Crystals of three elements and their calculated maximum atomic spin moment, volume per atom and formation energy

For 10 crystals of three elements, the maximum atomic spin moment, volume per atom and formation energy listed here were obtained from calculations with PBE, carried out in VASP. The values of mean atomic mass are taken from the formula of each crystal and were not calculated.

```
crystal            max. spin moment of an atom (μB)  volume per atom (Å³)  formation energy (eV/atom)  mean atomic mass (u)
FeNi3B3 (Cc)                                   1.23                   8.5                       -0.25                 37.76
Fe3NiP2 (Pmc2_1)                               2.03                  11.0                       -0.49                 48.03
Mn20Mo3C6 (Fm-3m)                              1.02                  10.0                       -0.06                 50.30
CrFeNi2 (P4mm)                                 2.22                  11.1                        0.03                 56.31
Fe2CoNi2 (I4/mmm)                              2.80                  11.4                       -0.03                 57.60
TaV2Fe9 (P4/mmm)                               2.45                  12.1                       -0.12                 65.45
LaCo9Pt2 (P4/mbm)                              1.68                  13.5                       -0.13                 88.29
LaNi6Sn6 (P6/mmm)                              0.00                  17.6                       -0.26                 92.56
CaMn2Pb2 (I4/mmm)                              3.68                  25.4                        0.16                112.87
CoIrW6 (Pm-3)                                  0.74                  15.4                        0.07                169.27
```

The volume per atom ranges from 8.5 Å³ for FeNi3B3 to 25.4 Å³ for CaMn2Pb2. The mean atomic mass generally increases with the volume per atom. Where the volume per atom is larger, the mean atomic mass is for the most part higher too. An exception is found in Fe3NiP2 and Mn20Mo3C6. The volume per atom of Fe3NiP2 is larger (11.0 Å³ against 10.0 Å³), but its mean atomic mass, at 48.03 u, is lower than that of Mn20Mo3C6, at 50.30 u. A mean volume per atom of 10.8 Å³ is found for the 5 crystals that contain iron, and one of 16.4 Å³ for all other crystals in the table.